# Crystals of four elements: densities of states near the Fermi level

For 6 crystals of four elements, the densities of states near the Fermi level given below were obtained from r2SCAN calculations carried out in Quantum ESPRESSO. All values refer to crystal structures that had been relaxed with PBE+D3(BJ) in an earlier step. The mean atomic mass is not a result of the calculations but follows directly from the chemical formula.

```
crystal	DOS within 0.2 eV of the Fermi level (states/eV per atom)	mean atomic mass (u)
WMoP2Br2 (P-6m2)	0.9	83.6
WMoP2Cl2 (P-6m2)	0.6	68.8
ReMoP2Br2 (P-6m2)	0.6	84.0
TaVH2S6 (R3)	0.3	42.6
TaNbH2S6 (R3)	0.2	46.8
AlB3PN3 (P3m1)	0.1	16.6
```

Mean atomic mass and density of states near the Fermi level are positively correlated in this set: crystals whose mean atomic mass is higher mostly have a higher density of states near the Fermi level. ReMoP2Br2 and WMoP2Br2 run counter to this tendency. With 84.0 u, ReMoP2Br2 has a higher mean atomic mass than WMoP2Br2 with 83.6 u, but a lower density of states near the Fermi level: 0.6 states/eV per atom compared with 0.9 states/eV per atom.